A comparison of change in volume per atom, distance to the site's neighbours and substitution energy across point defects in crystals that contain aluminium

Calculations with SevenNet-0 in SevenNet provide the change in volume per atom, distance to the site's neighbours and substitution energy of the 9 point defects in crystals that contain aluminium shown in the table below.

| crystal | crystal structure | defect | change in volume (%) | mean distance to neighbours (Å) | substitution energy (eV) |
|---|---|---|---|---|---|
| LiAlO2 | R-3m | P-doped, −0.75% biaxial strain in the (0001) plane, cell of 28 atoms | 6.6 | 2.248 | 8.9 |
| TaAlO4 | C2/m | Cl-doped, cell of 36 atoms | 2.8 | 2.500 | 4.4 |
| Al2Ga3N5 | I-4m2 | Pb-doped, cell of 50 atoms | 2.0 | 2.200 | 3.8 |
| Al2Cu2Ag | R3m | Hg-doped, cell of 35 atoms | 2.0 | 2.914 | 0.6 |
| Al3CoAg2 | P3m1 | Cd-doped, cell of 24 atoms | 1.9 | 2.530 | 1.2 |
| AlInCdO4 | R3m | Pb-doped, +1.5% biaxial strain in the (0001) plane, cell of 28 atoms | 1.3 | 2.297 | 2.2 |
| AlIn5As2P4 | Cm | Sn-doped, cell of 36 atoms | 0.1 | 2.613 | 0.3 |
| Al4GaP5 | Imm2 | Si-doped, cell of 30 atoms | −0.8 | 2.315 | 1.1 |
| AlB2 | P6/mmm | Fe-doped, cell of 24 atoms | −3.0 | 2.304 | −1.0 |

As a rule, though with some exceptions, the crystals with a higher substitution energy are also those with a larger change in volume per atom. Pb-doped AlInCdO4 departs from this tendency. Its substitution energy is higher than that of Hg-doped Al2Cu2Ag (2.2 eV against 0.6 eV), yet its change in volume per atom is smaller (1.3 % against 2.0 %). These defects are neutral. In each case the energy is for atoms exchanged with the pure elements.